## Point defects in crystals that contain cobalt: maximum atomic spin moment and distance to the site's neighbours

The table lists the maximum atomic spin moment and distance to the site's neighbours of 10 point defects in crystals that contain cobalt, as calculated with r2SCAN in VASP.

```
crystal   crystal structure                      defect  max. spin moment of an atom (μB)  mean distance to neighbours (Å)
CrCo2Si             Heusler  Mn-doped, cell of 32 atoms                              3.20                            2.423
Fe9Co7                Pm-3m                    11.1% Mn                              3.15                            2.491
FeCo2Si             Heusler  Rh-doped, cell of 32 atoms                              3.12                            2.488
Co7Rh3                 P3m1                    4.76% Fe                              2.92                            2.538
CoNi3B2                Fmm2                      25% Fe                              2.67                            2.462
Co                      fcc                    12.5% Hf                              2.02                            2.567
Co2Cu                  P2/m                      25% Pd                              1.97                            2.551
Y2CoRu3                R-3m                      25% Hf                              1.56                            3.071
Co3Pb2S2               R-3m                    12.5% Al                              1.48                            2.715
NbCo6Mo               P-6m2  Pt-doped, cell of 24 atoms                              0.95                            2.601
```

The maximum atomic spin moment of Mn-doped CrCo2Si, 3.20 μB, is the largest value in the table. At the other end, 0.95 μB is obtained for Pt-doped NbCo6Mo. In general, the maximum atomic spin moment is smaller where the distance to the site's neighbours is larger. Fe9Co7 with 11.1% Mn and CoNi3B2 with 25% Fe go against this. Although the distance to the site's neighbours of Fe9Co7 with 11.1% Mn (2.491 Å) is larger than that of CoNi3B2 with 25% Fe (2.462 Å), a larger maximum atomic spin moment is obtained for Fe9Co7 with 11.1% Mn: 3.15 μB against 2.67 μB. Co7Rh3 with 4.76% Fe and Co2Cu with 25% Pd have nearly the same distance to the site's neighbours (2.538 Å and 2.551 Å) but clearly different maximum atomic spin moment values (2.92 μB and 1.97 μB).